Crystals of space group Cm: calculated density, volume per atom and formation energy

For 14 crystals of space group Cm, we calculated the density, volume per atom and formation energy with PBEsol, using the unnamed plane-wave code, and the results are collected in the table below. The mean atomic mass in the table is not a calculated result, but follows directly from the chemical formula.

| crystal | density (g/cm³) | volume per atom (Å³) | formation energy (eV/atom) | mean atomic mass (u) |
|---|---|---|---|---|
| TiW2CN2 | 12.749 | 9.9 | −0.883 | 75.9 |
| Hf2MnAs2 | 10.905 | 17.1 | −0.724 | 112.4 |
| Ta2W3Si5Ge5 | 10.807 | 14.5 | −0.288 | 94.5 |
| TaNbP2 | 8.989 | 15.5 | −1.070 | 84.0 |
| Nb2As3P | 7.088 | 17.2 | −0.628 | 73.6 |
| Ba4CdSnAs4 | 5.595 | 32.1 | −0.903 | 108.0 |
| AlGa2InAs2N2 | 5.488 | 17.4 | −0.225 | 57.4 |
| In5As4P | 5.441 | 27.6 | −0.195 | 90.5 |
| AlGa3In2Sb4As2 | 5.364 | 28.4 | −0.113 | 91.9 |
| ScInN2 | 5.299 | 14.7 | −0.869 | 46.9 |
| Al5In3Sb4As4 | 4.625 | 28.4 | −0.040 | 79.1 |
| Al2In3SbP4 | 4.295 | 24.9 | −0.264 | 64.4 |
| Si8Sn3C | 3.904 | 21.0 | 0.155 | 49.4 |
| Si5Ge2C5 | 3.071 | 15.6 | 0.548 | 28.8 |

There is a broad tendency for the formation energy to be lower in crystals whose density is higher. The trend does not hold for Hf2MnAs2 and Ba4CdSnAs4. Although the density of Hf2MnAs2, 10.905 g/cm³, is higher than that of Ba4CdSnAs4, 5.595 g/cm³, its formation energy is higher, at −0.724 eV/atom against −0.903 eV/atom. The comparison of Ta2W3Si5Ge5 with ScInN2 departs from the tendency as well, since Ta2W3Si5Ge5 has the higher density, 10.807 g/cm³ compared with 5.299 g/cm³, while its formation energy is higher, at −0.288 eV/atom against −0.869 eV/atom. The density of AlGa3In2Sb4As2 (5.364 g/cm³) is close to that of ScInN2 (5.299 g/cm³), whereas their formation energy is clearly different (−0.113 eV/atom and −0.869 eV/atom).